Calculated change in volume per atom, distance to the site's neighbours and density of states near the Fermi level of point defects in crystals that contain palladium

This table contains 12 point defects in crystals that contain palladium. Their change in volume per atom, distance to the site's neighbours and density of states near the Fermi level were computed in the unnamed code with r2SCAN.

| crystal | crystal structure | defect | change in volume (%) | mean distance to neighbours (Å) | DOS within 0.4 eV of the Fermi level (states/eV per atom) |
|---|---|---|---|---|---|
| V3Pd | Pm-3n | 16.7% Mo | 2.3 | 2.8023 | 1.21 |
| ThPd | Pnma | Pt-doped, cell of 32 atoms | 0.0 | 3.0517 | 0.82 |
| MgPd3 | Cu3Au type | 11.1% Ce | 1.8 | 2.8436 | 0.76 |
| PdTe | NiAs type | 6.25% Bi | 3.6 | 3.0492 | 0.52 |
| MnFeNi3Pd3 | Pmmm | 8.33% Li | -0.5 | 2.6794 | 0.50 |
| InPd3 | I4/mmm | Au-doped, cell of 32 atoms | 0.5 | 2.8551 | 0.42 |
| Ga3Pd7 | C2/m | 14.3% In | 3.9 | 2.8851 | 0.35 |
| Au2PdSn3 | R-3c | 16.7% Ga | -2.9 | 2.6944 | 0.35 |
| CoPdIr2Si8 | Cmmm | Fe-doped, cell of 24 atoms | -2.5 | 2.3163 | 0.31 |
| SrPd2As2 | P4/mmm | 8.33% In | 3.3 | 2.7303 | 0.31 |
| Ga5Pd | I4/mcm | Zn-doped, cell of 24 atoms | -0.7 | 2.5110 | 0.23 |
| Ni3Pd2Pt3Si4 | Pm | Ge-doped, cell of 24 atoms | 1.1 | 2.4742 | 0.19 |

The distance to the site's neighbours ranges from 2.3163 Å for Fe-doped CoPdIr2Si8 to 3.0517 Å for Pt-doped ThPd. Crystals with a higher density of states near the Fermi level tend to have a larger distance to the site's neighbours as well. This tendency is not followed by V3Pd with 16.7% Mo and PdTe with 6.25% Bi. Although V3Pd with 16.7% Mo has the higher density of states near the Fermi level (1.21 states/eV per atom, compared with 0.52 states/eV per atom for PdTe with 6.25% Bi), its distance to the site's neighbours of 2.8023 Å is smaller than the 3.0492 Å of PdTe with 6.25% Bi.